**Band gap and electron affinity for a set of films that contain lead**

The table below lists the band gap and electron affinity of 10 films that contain lead, all calculated with LDA in GPAW. These calculations start from crystal structures that had been relaxed with another method, namely rev-vdW-DF2.

```
crystal	film	band gap (eV)	electron affinity (eV)
ZnPbS2(110)	8 Å, Zn at the surface	0.36	5.43
GePb2Se3(110)	13 Å, Ge at the surface	0.47	4.99
SnPb2Se3(110)	13 Å, Sn at the surface	0.70	4.49
GePbS2(110)	8 Å, Ge at the surface	0.76	4.77
PbSe(110)	13 Å, Pb at the surface	0.77	4.19
PbSnS2(110)	12 Å, Pb at the surface	0.92	3.49
PbS(110)	8 Å, Pb at the surface	1.20	3.68
Pb2BrCl3(001)	9 Å, Br at the surface	2.98	3.54
PbCl2(001)	9 Å, Cl at the surface	3.22	3.47
Pb2Cl3F(001)	9 Å, F at the surface	3.69	2.72
```

The electron affinity and the band gap tend to move in opposite directions in this table, although not without exception. Compare GePbS2(110) with SnPb2Se3(110). Although GePbS2(110) has the larger electron affinity of the two (4.77 eV and 4.49 eV), its band gap of 0.76 eV is larger than the 0.70 eV of SnPb2Se3(110). Of the crystals in the table, Pb2Cl3F(001) has the largest band gap, at 3.69 eV, and ZnPbS2(110) has the smallest, at 0.36 eV. PbSnS2(110) and PbCl2(001) have nearly the same electron affinity (3.49 eV and 3.47 eV), but their band gap differs clearly: 0.92 eV against 3.22 eV.